Crystals of two elements: band gap and density

The table lists the band gap and density of 10 crystals of two elements. The values were calculated with PBE0 in the unnamed code.

```json
[
  {"crystal": "SiO2", "structure": "Pa-3", "band gap (eV)": 7.40, "density (g/cm³)": 4.591},
  {"crystal": "TiO2", "structure": "rutile", "band gap (eV)": 4.20, "density (g/cm³)": 4.296},
  {"crystal": "HfO2", "structure": "rutile", "band gap (eV)": 6.42, "density (g/cm³)": 9.259},
  {"crystal": "V2O5", "structure": "C2/c", "band gap (eV)": 3.54, "density (g/cm³)": 4.224},
  {"crystal": "Ta2O5", "structure": "C2/c", "band gap (eV)": 5.50, "density (g/cm³)": 8.730},
  {"crystal": "CdO", "structure": "R3m", "band gap (eV)": 1.74, "density (g/cm³)": 6.541},
  {"crystal": "HgSe", "structure": "wurtzite", "band gap (eV)": 0.39, "density (g/cm³)": 7.885},
  {"crystal": "ZnO", "structure": "R3m", "band gap (eV)": 3.17, "density (g/cm³)": 5.668},
  {"crystal": "ZnSe", "structure": "wurtzite", "band gap (eV)": 3.01, "density (g/cm³)": 5.185},
  {"crystal": "TiO2", "structure": "I4_1/amd", "band gap (eV)": 4.45, "density (g/cm³)": 3.915}
]
```

No clear link between the band gap and the density appears in these data.